## Computed surface energy, work function and mean nearest-neighbour distance for a set of films that contain arsenic

For 7 films that contain arsenic, the table gives the surface energy, work function and mean nearest-neighbour distance as calculated with PBE. The calculations were run in VASP.

| crystal | crystal structure | film | surface energy (J/m²) | work function (eV) | mean nearest-neighbour distance (Å) |
|---|---|---|---|---|---|
| Hg2As3I(001) | C2/c | 12.5 Å | 0.42 | 4.41 | 2.6010 |
| YAs(001) | rock salt | 5.8 Å | 0.65 | 3.86 | 2.8718 |
| CoNiAs2(10-10) | P-3m1 | 9.4 Å | 0.88 | 4.84 | 2.3493 |
| GaNi2As(100) | Pmn2_1 | 6.9 Å | 1.20 | 4.65 | 2.3415 |
| RuAs2(100) | Pnnm | 11.0 Å | 1.95 | 4.78 | 2.4193 |
| TaAs(100) | I4_1md | 5.2 Å | 2.27 | 4.65 | 2.5810 |
| Ta2AsP(010) | Imm2 | 5.1 Å | 2.57 | 4.51 | 2.5038 |

In this table, a larger mean nearest-neighbour distance mostly goes along with a smaller work function. GaNi2As(100) and RuAs2(100) are one counterexample. The mean nearest-neighbour distance of RuAs2(100) (2.4193 Å) is larger than that of GaNi2As(100) (2.3415 Å), but the work function of RuAs2(100) (4.78 eV) is larger than that of GaNi2As(100) (4.65 eV). Of the crystals in the table, CoNiAs2(10-10) has the largest work function, at 4.84 eV, and YAs(001) has the smallest, at 3.86 eV.